Bulk moduli of crystals that contain titanium

For 17 crystals that contain titanium, bulk moduli were calculated with LDA using the unnamed code and are tabulated below. Mean atomic masses follow from the formulas, not from the calculations.

```
crystal         structure  bulk modulus (GPa)  mean atomic mass (u)
TiNb                 Cmmm                 155                 70.39
Ti2Ag              I4/mmm                 135                 67.87
PbTiO3   cubic perovskite                 206                 60.61
TiCo3               Pm-3m                 262                 56.17
Ti2Cu              I4/mmm                 148                 53.09
Ti2GeC           P6_3/mmc                 178                 45.09
Ti2GaC           P6_3/mmc                 161                 44.37
TiS                  R-3m                 154                 39.96
TiS              P6_3/mmc                 162                 39.96
TiS                 P-6m2                 165                 39.96
Ti3AlN              Pm-3m                 185                 36.92
Ti2N             P4_2/mnm                 233                 36.58
Ti2C                 R-3m                 150                 35.91
TiSi2                Fddd                 158                 34.68
TiAl3              I4/mmm                 117                 32.20
TiOF2            P4_2/mmc                 157                 25.47
TiH2               I4/mmm                 157                 16.63
```

TiCo3 has the highest bulk modulus (262 GPa), TiAl3 the lowest bulk modulus (117 GPa). Across the table, bulk modulus and mean atomic mass vary without a clear relation. For TiNb the bulk modulus is 155 GPa and the mean atomic mass 70.39 u, for TiH2 they are 157 GPa and 16.63 u. Similar bulk modulus, clearly different mean atomic mass.